# Volume per atom, density and formation energy of crystals of three elements

rev-vdW-DF2 calculations in VASP 6.6.1 supply the volume per atom, density and formation energy for the 12 crystals of three elements of this table.

```
crystal                volume per atom (Å³)  density (g/cm³)  formation energy (eV/atom)
TaAlO4 (P-4m2)                          9.9             7.58                      -2.958
CaSn3O4 (Cm)                           17.2             5.57                      -1.737
ScTaS6 (Pm)                            19.4             4.48                      -1.149
ZrMo3S8 (Imm2)                         18.7             4.70                      -1.080
HfPtSi (half-Heusler)                  18.7            11.91                      -0.992
SbTeCl (P6_3mc)                        31.2             5.06                      -0.534
ZnSnSe2 (R3m)                          27.6             5.14                      -0.422
Ga4Te3Se3 (C2/m)                       24.4             6.11                      -0.273
NiSbS3 (C2/m)                          19.3             4.77                      -0.233
TaFeTe4 (P2/m)                         25.7             8.05                      -0.144
MnBN2 (P-6m2)                          12.4             3.13                      -0.081
Al5Cu2Ag5 (P3m1)                       15.9             6.98                      -0.017
```

The formation energy ranges from -2.958 eV/atom for TaAlO4 to -0.017 eV/atom for Al5Cu2Ag5. In this table, the volume per atom and the formation energy show no clear relation. The 3 crystals that contain tantalum have a mean formation energy of -1.417 eV/atom. The others average -0.597 eV/atom.